## Maximum zone-centre phonon frequency without LO shift and bulk modulus of crystals that contain germanium

Calculated with PET-MAD-S 1.6 in UPET: maximum zone-centre phonon frequency without LO shift and bulk modulus for 15 crystals that contain germanium.

```
crystal                max. phonon at Γ, no LO shift (cm⁻¹)  bulk modulus (GPa)
Ge5Pb3 (R3m)                                         275.73                36.8
Si3Ge3P8 (C2)                                        487.23                65.0
ReGe2 (I4/mmm)                                       243.61               142.4
Si14GePb (P-42m)                                     495.51                79.8
Li4GeCS6 (Cm)                                        974.53                27.5
Ta2W2Si5Ge3 (Pm)                                     370.96               167.8
Si7Ge3Sn2 (Cm)                                       480.38                71.2
TiMoSi2Ge2 (F222)                                    362.59               157.5
Lu6ZnGeC2 (P4/mmm)                                   560.70               103.8
ZrTaGe2 (Pmmm)                                       295.18               129.8
Si6GeC3 (R3m)                                        804.06               123.5
ZnGeO3 (R-3)                                         704.81               191.4
Li2MoGeSe6 (R-3)                                     313.92                47.5
Ge2SnN4 (Imma)                                       800.61               212.0
TaIrGe (half-Heusler)                                211.90               190.6
```

Between maximum zone-centre phonon frequency without LO shift and bulk modulus the table shows no evident link. Mean bulk modulus: 162.7 GPa for the 3 crystals that contain tantalum, 104.9 GPa for the others.